## How crystals that contain zinc differ in maximum atomic spin moment and formation energy

Calculations with PBE+U in VASP give the maximum atomic spin moment and formation energy of 8 crystals that contain zinc, collected in the table below.

| crystal | structure | max. spin moment of an atom (μB) | formation energy (eV/atom) |
|---|---|---|---|
| Eu2Zn3Ge | Pmc2_1 | 6.7 | −0.392 |
| RbMnZn3F9 | P-6c2 | 4.7 | −2.718 |
| Mg6MnZnO8 | P4/mmm | 4.6 | −2.743 |
| ZnFeCuF6 | P4_2nm | 3.9 | −2.328 |
| LiMnZnF6 | P321 | 3.9 | −2.804 |
| ZnTlCoF6 | P-31c | 2.8 | −2.241 |
| Cs2Zn2Co4O7 | P4_2/mnm | 2.6 | −1.384 |
| ZnNiGe2O6 | C2/c | 1.8 | −1.875 |

Eu2Zn3Ge tops the list for formation energy with −0.392 eV/atom, while LiMnZnF6 comes last with −2.804 eV/atom. Knowing the maximum atomic spin moment of a crystal here says little about its formation energy. Split the table in two. The 3 crystals that contain manganese average −2.755 eV/atom in formation energy, the remainder −1.644 eV/atom.